Single layers that contain iodine compared by minimum direct gap, in-plane Young's modulus and effective hole mass

For 8 single layers that contain iodine, the following table gives the minimum direct gap, in-plane Young's modulus and effective hole mass. All values were calculated with PBE, using GPAW.

```
crystal  minimum direct gap (eV)  in-plane Young's modulus (N/m)  hole mass (mₑ)
AuI                         2.31                               6           0.443
BiSbI6                      2.46                              10           2.716
SbI3                        2.36                              11           1.718
InI                         2.14                              13           0.288
PbI2                        2.84                              13           1.312
SnI2                        2.43                              15           1.017
AsI3                        2.32                              17           1.386
ZnCdI4                      2.28                              20           0.622
```

- By and large, minimum direct gap and effective hole mass rise together in this table, with a larger minimum direct gap usually meaning a larger effective hole mass.
- Not every pair fits, however. For PbI2 and SbI3 the minimum direct gap is 2.84 eV and 2.36 eV, and the effective hole mass is 1.312 mₑ and 1.718 mₑ, so the larger minimum direct gap here goes with the smaller effective hole mass.
- The comparison of SnI2 with AsI3 provides a further case. For SnI2 the minimum direct gap is 2.43 eV, which is larger than the 2.32 eV found for AsI3, and yet the effective hole mass of SnI2, at 1.017 mₑ, is smaller than that of AsI3, at 1.386 mₑ.
- No crystal in the table exceeds PbI2 in minimum direct gap, which reaches 2.84 eV there, and none falls below InI, at 2.14 eV.